**Computed volume per atom and net spin moment per atom of crystals that contain germanium**

The following table covers 12 crystals that contain germanium. It shows their calculated volume per atom and net spin moment per atom, obtained with PBE+U in VASP.

| crystal | volume per atom (Å³) | net moment per atom (μB) |
|---|---|---|
| RbNiGeO4 (Pna2_1) | 16.95 | 0.4 |
| K2NiGe2O6 (C222_1) | 16.22 | 0.2 |
| EuGeS3 (P-1) | 26.53 | 1.4 |
| CdFe2GeO5 (P2_1/m) | 12.76 | 0.0 |
| Ba2FeGe2O7 (P-42_1m) | 17.10 | 0.0 |
| CaMnGeO4 (Pnma) | 13.91 | 0.0 |
| GdCr2Cu4Ge6 (Cmm2) | 15.20 | 0.5 |
| Na3VGe2O7 (P6_3/mmc) | 15.05 | 0.2 |
| Na5FeGe2O8 (C2) | 14.98 | 0.3 |
| GdGeBO5 (P3_1) | 11.69 | 0.9 |
| Na2FeGe2O6 (Fdd2) | 14.71 | 0.4 |
| Sr2CrGe2O8 (P4bm) | 15.28 | 0.2 |

We find no clear trend connecting volume per atom and net spin moment per atom for these crystals. The volume per atom is largest for EuGeS3 (26.53 Å³) and smallest for GdGeBO5 (11.69 Å³).